This record gives calculated density of states near the Fermi level, formation energy and mean nearest-neighbour distance for 6 crystals of space group I4/mmm. The calculations were run in VASP with SCAN+rVV10. No calculation was needed for the mean atomic mass, which followed from the formula.

| crystal | mean atomic mass (u) | DOS within 0.2 eV of the Fermi level (states/eV per atom) | formation energy (eV/atom) | mean nearest-neighbour distance (Å) |
|---|---|---|---|---|
| Ti2TaW5 | 149.5 | 1.01 | -0.031 | 2.733 |
| TaW5Mo2 | 161.5 | 0.44 | -0.056 | 2.736 |
| TaNb2W5 | 160.7 | 0.43 | -0.080 | 2.763 |
| NbAl5Pt2 | 77.2 | 0.38 | -0.798 | 2.583 |
| NbAl5Ni2 | 43.2 | 0.26 | -0.612 | 2.481 |
| NbAl5Ir2 | 76.5 | 0.08 | -0.812 | 2.583 |

The density of states near the Fermi level was highest for Ti2TaW5 (1.01 states/eV per atom) and lowest for NbAl5Ir2 (0.08 states/eV per atom). Crystals with a higher formation energy generally had a higher density of states near the Fermi level as well. Against the tendency, NbAl5Ni2 shows a higher formation energy than NbAl5Pt2 (-0.612 eV/atom vs. -0.798 eV/atom), while its density of states near the Fermi level is lower (0.26 states/eV per atom vs. 0.38 states/eV per atom). The 3 crystals that contain tantalum had a mean density of states near the Fermi level of 0.63 states/eV per atom, the others one of 0.24 states/eV per atom.